For 9 films that contain bismuth, the electron affinity and ionisation energy were calculated with WC, using GPAW, and are collected in the following table. The calculations were done on structures that had previously been relaxed with PBE.

```
crystal,crystal structure,film,electron affinity (eV),ionisation energy (eV)
TlBiTe2(10-10),R-3m,7.9 Å,4.424,4.5
KBiS2(11-20),R-3m,8.3 Å,2.471,4.4
InBBiAs(11-20),R3m,4.1 Å,3.852,4.7
AlInBiSb(11-20),R3m,9.2 Å,3.916,4.6
Rb2NaBi(0001),–,"12 Å, Na at the surface",3.007,3.1
Rb3Bi(0001),–,"12 Å, Rb at the surface",2.047,2.2
BiS2(001),C2/m,13.2 Å,3.804,4.9
CsRb2Bi(0001),–,"12 Å, Cs at the surface",1.777,1.9
BiF3(100),Pnma,9.8 Å,3.059,7.3
```

The electron affinity ranges from 1.777 eV for CsRb2Bi(0001) to 4.424 eV for TlBiTe2(10-10). The electron affinity and the ionisation energy broadly rise together: the crystals with a larger electron affinity mostly have a higher ionisation energy. An exception is seen with TlBiTe2(10-10) and BiF3(100): TlBiTe2(10-10) has the larger electron affinity (4.424 eV against 3.059 eV), yet its ionisation energy (4.5 eV) is lower than that of BiF3(100) (7.3 eV).